For 8 point defects in crystals that contain indium, the change in volume per atom and distance to the site's neighbours given below were obtained from PBEsol calculations performed with VASP.

| crystal | crystal structure | defect | change in volume (%) | mean distance to neighbours (Å) |
|---|---|---|---|---|
| YSc2InN4 | P4/mmm | O-doped, cell of 32 atoms | -0.1 | 2.370 |
| AlGaIn2Sb4 | P-4m2 | 25% Sn | 0.1 | 2.767 |
| InP | I-4m2 | Zn-doped, +2% biaxial strain in the (001) plane, cell of 32 atoms | -1.3 | 2.397 |
| InAs | wurtzite | O-doped, cell of 36 atoms | -2.5 | 2.321 |
| GaInSb2 | P-4m2 | 12.5% Sn | 2.1 | 2.866 |
| InAlN2 | P3m1 | 5.56% O, +1% biaxial strain in the (0001) plane | 0.6 | 2.097 |
| InBAsN | P3m1 | 25% S | 7.3 | 1.934 |
| InCuSe2 | I-42d | Te-doped, cell of 32 atoms | 1.2 | 2.651 |

Within this set, the distance to the site's neighbours does not vary in any consistent way with the change in volume per atom.